# Values of work function, density of states near the Fermi level, mean nearest-neighbour distance and surface energy in films with (0001) faces that contain titanium

Below are 7 films with (0001) faces that contain titanium with their work function, density of states near the Fermi level, mean nearest-neighbour distance and surface energy, each calculated with PBEsol using GPAW.

```
crystal      crystal structure    film  work function (eV)  DOS within 0.2 eV of the Fermi level (states/eV per atom)  mean nearest-neighbour distance (Å)  surface energy (J/m²)
Ti2O3(0001)               R-3c   9.3 Å                3.19                                                        1.0                                1.930                    1.9
TiTa2(0001)              P-3m1   5.7 Å                3.90                                                        1.4                                2.679                    2.8
Ti3In(0001)           P6_3/mmc   7.1 Å                4.26                                                        2.2                                2.849                    2.0
ZrTi3(0001)           P6_3/mmc   9.4 Å                4.41                                                        1.6                                2.775                    2.0
HfTi3(0001)           P6_3/mmc   9.3 Å                4.48                                                        1.6                                2.758                    2.1
Ti(0001)                   hcp  16.2 Å                4.52                                                        1.4                                2.769                    2.2
Ti3N2(0001)               R-3c   4.8 Å                4.62                                                        1.1                                1.940                    3.1
```

The mean nearest-neighbour distance and the density of states near the Fermi level mostly rise together: a larger mean nearest-neighbour distance usually comes with a higher density of states near the Fermi level. One exception involves Ti(0001) and HfTi3(0001). The mean nearest-neighbour distance of Ti(0001) (2.769 Å) exceeds that of HfTi3(0001) (2.758 Å), while its density of states near the Fermi level (1.4 states/eV per atom) is lower than that of HfTi3(0001) (1.6 states/eV per atom).